Calculated lattice parameters a for 16 crystals of space group P-31m that contain oxygen are tabulated here. Method: PET-OMAD-S, program: UPET 0.3.1. The mean atomic mass follows directly from the formula and is not a calculated value.

```
crystal    a (Å)  mean atomic mass (u)
CdAs2O6     4.91                 39.81
PbAs2O6     4.96                 50.34
CaAs2O6     4.90                 31.77
AlGaIn2O4   5.12                 48.79
SrBi2O6     5.57                 66.84
BaW2O6      5.35                 66.78
CaSb2O6     5.28                 42.18
SrAs2O6     4.93                 37.05
SrRu2O6     5.25                 42.86
SrW2O6      5.26                 61.25
CaTa2O6     5.26                 55.33
MgW2O6      4.96                 54.22
PbSb2O6     5.34                 60.75
CaW2O6      5.13                 55.97
Nb2PbO6     5.31                 54.33
GaSiO3      4.67                 29.16
```

Where the mean atomic mass is higher, the lattice parameter a is larger in most cases. The comparison between MgW2O6 and CaSb2O6 breaks the pattern. The mean atomic mass is 54.22 u for MgW2O6 and 42.18 u for CaSb2O6, but the lattice parameter a of MgW2O6, 4.96 Å, is smaller than the 5.28 Å found for CaSb2O6.

A further exception: SrW2O6 has the higher mean atomic mass (61.25 u against 54.33 u), yet its lattice parameter a is smaller than that of Nb2PbO6 (5.26 Å against 5.31 Å). Of all entries, SrBi2O6 has the largest lattice parameter a at 5.57 Å, while GaSiO3 has the smallest at 4.67 Å.